**Outward shift of the neighbours and maximum gap near the Fermi level of point defects in crystals that contain sulfur**

For this exercise we computed the outward shift of the neighbours and maximum gap near the Fermi level of 9 point defects in crystals that contain sulfur with PBE, using GPAW, and collected the results in the following table.

| crystal | crystal structure | defect | mean outward shift of neighbours (Å) | max. gap near the Fermi level (eV) |
|---|---|---|---|---|
| Ge3TeSeS | Cm | Te-on-S antisite, −1.5% biaxial strain in the (11-20) plane, cell of 24 atoms | 0.19 | 0.322 |
| ZnS | P6_3mc | S vacancy (site 1 of 3), cell of 35 atoms | -0.17 | 1.832 |
| Y2Te2S | – | S-on-Te antisite, sheet, cell of 35 atoms | -0.05 | 0.846 |
| BaS2 | C2/c | Ba vacancy, cell of 23 atoms | 0.05 | 1.378 |
| Pt4SeS7 | – | Se-on-S antisite (site 3 of 3), sheet, cell of 36 atoms | 0.01 | 1.624 |
| GaInS3 | R32 | In vacancy, cell of 29 atoms | 0.09 | 0.226 |
| Ga2CS | P3m1 | Ga vacancy (3-fold site), +2% biaxial strain in the (0001) plane, cell of 35 atoms | 0.38 | 0.213 |
| GeS | – | S-on-Ge antisite, sheet, cell of 32 atoms | 0.18 | 1.438 |
| TaMoSe2S2 | – | Mo-on-Se antisite, sheet, cell of 36 atoms | 0.06 | 0.288 |

If you plot the outward shift of the neighbours against the maximum gap near the Fermi level, most points follow a falling trend, so a larger maximum gap near the Fermi level usually means a smaller outward shift of the neighbours. Contrary to this tendency, the Te-on-S antisite in Ge3TeSeS has a larger maximum gap near the Fermi level than the In vacancy in GaInS3 (0.322 eV against 0.226 eV), while its outward shift of the neighbours is larger (0.19 Å against 0.09 Å). The maximum gap near the Fermi level ranges from 0.213 eV for the Ga vacancy in Ga2CS up to 1.832 eV for the S vacancy in ZnS.